# Surface energy, work function and density of states near the Fermi level for a set of films that contain silicon

The table lists the surface energy, work function and density of states near the Fermi level of 11 films that contain silicon, calculated with PBEsol in PySCF.

\begin{tabular}{lrrrrr}
\hline
crystal & crystal structure & film & surface energy (J/m²) & work function (eV) & DOS within 0.2 eV of the Fermi level (states/eV per atom) \\
\hline
SiC(10-10) & NiAs type & 9.9 Å & 3.42 & 6.002 & 0.424 \\
Pt2Si(101) & I4/mmm & 9.8 Å & 1.68 & 5.215 & 0.275 \\
IrRuSiGe(110) & P4mm & 6.2 Å & 1.55 & 5.122 & 0.607 \\
Pt2SiGe(100) & Pmn2\_1 & 7.2 Å & 1.60 & 4.816 & 0.403 \\
SnGeSiC(11-20) & R3m & 5.6 Å & 1.19 & 4.688 & 0.427 \\
PdPtSiGe(100) & Pmn2\_1 & 3.6 Å & 1.25 & 4.652 & 0.576 \\
WSiGe(110) & I4mm & 4.6 Å & 2.08 & 4.649 & 0.885 \\
PdSi(010) & Pnma & 3.4 Å & 1.65 & 4.645 & 0.468 \\
TaWSi3Ge(010) & Amm2 & 6.9 Å & 2.32 & 4.574 & 0.677 \\
NbSi2(0001) & P6\_222 & 10.9 Å & 2.54 & 4.314 & 0.737 \\
CsSi(001) & Cmcm & 9.7 Å & 0.35 & 1.930 & 0.639 \\
\hline
\end{tabular}

The highest density of states near the Fermi level in the table belongs to WSiGe(110), at 0.885 states/eV per atom, and the lowest density of states near the Fermi level to Pt2Si(101), at 0.275 states/eV per atom. On the whole, the density of states near the Fermi level and the work function move in opposite directions, with a higher density of states near the Fermi level mostly matching a smaller work function. WSiGe(110) and CsSi(001) run against this tendency. WSiGe(110) has the higher density of states near the Fermi level of the two (0.885 states/eV per atom against 0.639 states/eV per atom), yet its work function is larger (4.649 eV against 1.930 eV). The 3 crystals that contain platinum have a mean density of states near the Fermi level of 0.418 states/eV per atom, compared with 0.608 states/eV per atom for the others.